# On the work function and surface energy of films with (10-10) faces

Calculations with LDA in SIESTA gave the work function and surface energy listed here for 6 films with (10-10) faces.

| crystal | crystal structure | film | work function (eV) | surface energy (J/m²) |
|---|---|---|---|---|
| Al(10-10) | P6_3/mmc | 12.4 Å | 3.99 | 1.07 |
| In3Ni2(10-10) | P-3m1 | 3.8 Å | 4.22 | 1.69 |
| CuSn(10-10) | NiAs type | 14.3 Å | 4.39 | 1.24 |
| NiSb(10-10) | NiAs type | 10.3 Å | 4.61 | 1.27 |
| RhRu2(10-10) | CdI2 type | 11.7 Å | 4.74 | 3.57 |
| NiPd(10-10) | R-3m | 3.8 Å | 5.15 | 2.48 |

Where the work function was larger, the surface energy was usually higher too. CuSn(10-10) and In3Ni2(10-10) went against this. CuSn(10-10) had the larger work function, 4.39 eV against 4.22 eV, but its surface energy, 1.24 J/m², was lower than the 1.69 J/m² of In3Ni2(10-10).